Crystals of space group P-4m2: minimum optical phonon frequency and estimated Vickers hardness

This table gathers 11 crystals of space group P-4m2 and gives the minimum optical phonon frequency and estimated Vickers hardness of each, as LDA predicts them in SIESTA.

| crystal | min. optical phonon at Γ (cm⁻¹) | estimated Vickers hardness (GPa) |
|---|---|---|
| B2PN | 407.60 | 33.61 |
| GaBP2 | 167.60 | 13.16 |
| GaInN2 | 143.91 | 10.72 |
| InBP2 | 120.20 | 8.84 |
| Ge3C | 96.55 | 10.27 |
| GaInP2 | 78.78 | 6.37 |
| Al2SbAs | 76.77 | 5.30 |
| Ga2SbAs | 61.80 | 5.49 |
| GaAlSb2 | 58.04 | 4.79 |
| In2AsP | 57.01 | 4.63 |
| InAlSb2 | 48.77 | 4.03 |

Crystals with a higher estimated Vickers hardness mostly have a higher minimum optical phonon frequency as well. With an estimated Vickers hardness of 10.27 GPa, Ge3C outranks InBP2 at 8.84 GPa. Its minimum optical phonon frequency, however, comes out lower: 96.55 cm⁻¹ for Ge3C against 120.20 cm⁻¹ for InBP2. B2PN has the highest minimum optical phonon frequency in the table, 407.60 cm⁻¹, while InAlSb2 has the lowest, 48.77 cm⁻¹.